Crystals of space group F-43m that contain oxygen: calculated density, minimum direct gap and lattice parameter a

The table lists the density, minimum direct gap and lattice parameter a of 7 crystals of space group F-43m that contain oxygen, calculated with PBE in SIESTA. Mean atomic masses are obtained from the formula and are not results of the calculations.

| crystal | density (g/cm³) | minimum direct gap (eV) | mean atomic mass (u) | a (Å) |
|---|---|---|---|---|
| CaTaVO6 | 5.356 | 0.586 | 41 | 7.6989 |
| CaTaNbO6 | 5.465 | 1.633 | 46 | 7.9276 |
| BaSrZrHfO6 | 6.663 | 3.325 | 59 | 8.3814 |
| TlIO4 | 4.427 | 1.952 | 66 | 8.4018 |
| RbIO4 | 3.013 | 1.798 | 46 | 8.4772 |
| Mg4SiSnO8 | 4.042 | 2.829 | 27 | 8.4872 |
| HfSnO4 | 3.282 | 3.684 | 60 | 9.0083 |

The largest minimum direct gap in the set belongs to HfSnO4, at 3.684 eV, while CaTaVO6 has the smallest minimum direct gap, at 0.586 eV. A larger minimum direct gap is, in most cases, accompanied by a larger lattice parameter a. The trend does not hold for BaSrZrHfO6 and RbIO4. Although the minimum direct gap of BaSrZrHfO6 is larger (3.325 eV compared with 1.798 eV), its lattice parameter a is smaller, at 8.3814 Å against 8.4772 Å.